## Calculated maximum atomic spin moment and maximum atomic orbital moment for point defects in crystals that contain gallium

This table collects calculated maximum atomic spin moment and maximum atomic orbital moment for 10 point defects in crystals that contain gallium, obtained with PBEsol+SOC in VASP. The crystal structures had been relaxed with r2SCAN before these calculations.

<table>
<tr><th>crystal</th><th>crystal structure</th><th>defect</th><th>max. spin moment of an atom (μB)</th><th>max. orbital moment of an atom (μB)</th></tr>
<tr><td>GaN</td><td>zinc blende</td><td>Au-doped, cell of 32 atoms</td><td>0.50</td><td>0.177</td></tr>
<tr><td>AlGaPN</td><td>Pmn2_1</td><td>25% Mn</td><td>3.35</td><td>0.001</td></tr>
<tr><td>MnGa2Se4</td><td>I-4</td><td>25% Ge</td><td>4.12</td><td>0.023</td></tr>
<tr><td>Sc3Al4GaN8</td><td>Cm</td><td>Al vacancy (site 1 of 4), cell of 31 atoms</td><td>0.27</td><td>0.000</td></tr>
<tr><td>GaSb</td><td>zinc blende</td><td>Mn-doped, cell of 32 atoms</td><td>3.85</td><td>0.041</td></tr>
<tr><td>GaCuSe2</td><td>I-42d</td><td>Ti-doped, cell of 32 atoms</td><td>0.75</td><td>0.024</td></tr>
<tr><td>GaP</td><td>zinc blende</td><td>Ta-doped, cell of 32 atoms</td><td>0.96</td><td>0.130</td></tr>
<tr><td>GaInO3</td><td>P6_3/mmc</td><td>Co-doped, cell of 40 atoms</td><td>1.67</td><td>0.011</td></tr>
<tr><td>Li3AlGa2O6</td><td>C2/m</td><td>Ni-doped, cell of 48 atoms</td><td>0.90</td><td>0.068</td></tr>
<tr><td>Ga4CdO7</td><td>C2/c</td><td>Hg-doped, cell of 24 atoms</td><td>0.34</td><td>0.035</td></tr>
</table>

The maximum atomic orbital moment does not follow the maximum atomic spin moment in any clear way for these crystals. The largest maximum atomic orbital moment belongs to Au-doped GaN, at 0.177 μB, while the Al vacancy in Sc3Al4GaN8 has the smallest, at 0.000 μB.